The outward shift of the neighbours and maximum shift of a host atom reported here for 13 point defects in crystals that contain phosphorus are calculated values. I obtained them with PBE, as implemented in VASP, and list them in the table.

```
crystal	crystal structure	defect	mean outward shift of neighbours (Å)	max. shift of a host atom (Å)
In3SbP2	C222	P vacancy (site 2 of 3), cell of 23 atoms	-0.22	0.51
Al3GaAs2P2	Pmm2	As vacancy (next to 4 Al), cell of 31 atoms	-0.19	0.47
In2AsP	P3m1	P vacancy (site 2 of 2), cell of 31 atoms	-0.13	0.38
Al2InBP4	P3m1	Al vacancy (site 2 of 2), cell of 31 atoms	-0.06	0.27
Ga3As2P	P3m1	As vacancy (site 2 of 2), cell of 23 atoms	-0.14	0.25
AlAuPt10P2	Pmmm	Pt vacancy (12-fold site), cell of 27 atoms	-0.06	0.24
InP	wurtzite	P-on-In antisite, cell of 36 atoms	-0.15	0.21
Ga4InSbP4	R3m	In-on-P antisite (site 2 of 4), cell of 30 atoms	0.16	0.17
LaZnPO	P4/nmm	O vacancy, −2.4% biaxial strain in the (001) plane, cell of 31 atoms	0.12	0.14
BaZnPF	P4/nmm	P-on-Zn antisite, cell of 32 atoms	-0.07	0.13
Ta2Nb2AsP3	Cm	Ta vacancy (next to 6 P), cell of 23 atoms	-0.01	0.06
Ga5As4P	R3m	P-on-Ga antisite (site 5 of 5), cell of 30 atoms	0.04	0.06
AlGa2As2P	P3m1	Ga-on-As antisite (next to 3 Al and 1 Ga), cell of 24 atoms	0.04	0.06
```

The 5 crystals that contain indium have a mean maximum shift of a host atom of 0.31 Å, compared with 0.18 Å for the remaining ones. I observe a general tendency for the maximum shift of a host atom to be smaller in crystals whose outward shift of the neighbours is larger, with some exceptions. This does not hold for the In-on-P antisite in Ga4InSbP4 and the Ta vacancy in Ta2Nb2AsP3. Although the In-on-P antisite in Ga4InSbP4 has the larger outward shift of the neighbours (0.16 Å against -0.01 Å), its maximum shift of a host atom (0.17 Å) is larger than that of the Ta vacancy in Ta2Nb2AsP3 (0.06 Å).